The table lists substitution energy and maximum gap near the Fermi level for 7 point defects in crystals that contain tungsten. All values were calculated with rVV10 in VASP 6.6.1.

```json
[
  {"crystal": "WS2", "crystal structure": "P6_3/mmc", "defect": "Nb-doped, cell of 24 atoms", "substitution energy (eV)": -0.82, "max. gap near the Fermi level (eV)": 0.651},
  {"crystal": "W3MoTeSe7", "crystal structure": "Cm", "defect": "Ta-doped, cell of 24 atoms", "substitution energy (eV)": -0.61, "max. gap near the Fermi level (eV)": 0.765},
  {"crystal": "WMoTe4", "crystal structure": "P-6m2", "defect": "As-doped, cell of 24 atoms", "substitution energy (eV)": 0.53, "max. gap near the Fermi level (eV)": 0.349},
  {"crystal": "WMo3Te8", "crystal structure": "Pmm2", "defect": "I-doped, cell of 24 atoms", "substitution energy (eV)": 0.53, "max. gap near the Fermi level (eV)": 0.523},
  {"crystal": "WMo3Te6Se2", "crystal structure": "Imm2", "defect": "P-doped, cell of 24 atoms", "substitution energy (eV)": 0.90, "max. gap near the Fermi level (eV)": 0.221},
  {"crystal": "WMoO6", "crystal structure": "Pm", "defect": "V-doped, cell of 32 atoms", "substitution energy (eV)": 1.49, "max. gap near the Fermi level (eV)": 1.054},
  {"crystal": "WMoS4", "crystal structure": "P-6m2", "defect": "Sb-doped, cell of 24 atoms", "substitution energy (eV)": 2.81, "max. gap near the Fermi level (eV)": 0.672}
]
```

In this table, maximum gap near the Fermi level and substitution energy show no clear relation.

The defects are neutral. Their energies are for atoms exchanged with the pure elements.